This table holds the band gap, ionisation energy and electron affinity of 11 sheets that contain sulfur. All values were computed in VASP 6.6.1 at the HSEsol level. All structures used here come from an earlier relaxation with r2SCAN.

```json
[
  {"crystal": "WS2", "band gap (eV)": 2.279, "ionisation energy (eV)": 6.175, "electron affinity (eV)": 3.897},
  {"crystal": "Zr2TeSe2S", "band gap (eV)": 0.656, "ionisation energy (eV)": 5.570, "electron affinity (eV)": 4.913},
  {"crystal": "ZrHfTeSe2S", "band gap (eV)": 0.656, "ionisation energy (eV)": 5.528, "electron affinity (eV)": 4.873},
  {"crystal": "Hf2TeSe2S", "band gap (eV)": 0.714, "ionisation energy (eV)": 5.487, "electron affinity (eV)": 4.773},
  {"crystal": "BiSbTe2S", "band gap (eV)": 1.212, "ionisation energy (eV)": 5.681, "electron affinity (eV)": 4.469},
  {"crystal": "HfSnS4", "band gap (eV)": 1.126, "ionisation energy (eV)": 7.275, "electron affinity (eV)": 6.149},
  {"crystal": "Bi2Sb2Te4SeS", "band gap (eV)": 1.099, "ionisation energy (eV)": 5.604, "electron affinity (eV)": 4.505},
  {"crystal": "Zr3HfTe2Se4S2", "band gap (eV)": 0.655, "ionisation energy (eV)": 5.550, "electron affinity (eV)": 4.895},
  {"crystal": "SnS2", "band gap (eV)": 2.418, "ionisation energy (eV)": 7.433, "electron affinity (eV)": 5.015},
  {"crystal": "HfS2", "band gap (eV)": 2.096, "ionisation energy (eV)": 7.036, "electron affinity (eV)": 4.940},
  {"crystal": "ZrHf3Te2Se4S2", "band gap (eV)": 0.683, "ionisation energy (eV)": 5.508, "electron affinity (eV)": 4.825}
]
```

As a tendency, the crystals with the higher ionisation energies are also those with the larger band gaps, with some exceptions. Compare Zr3HfTe2Se4S2 and Hf2TeSe2S: the ionisation energy is 5.550 eV for Zr3HfTe2Se4S2 and 5.487 eV for Hf2TeSe2S, while the band gap is 0.655 eV and 0.714 eV. So here the higher ionisation energy goes with the smaller band gap.

The band gap is largest for SnS2 (2.418 eV) and smallest for Zr3HfTe2Se4S2 (0.655 eV). Taking only the 7 crystals that contain tellurium, the mean band gap comes to 0.811 eV, against 1.980 eV for the remaining ones.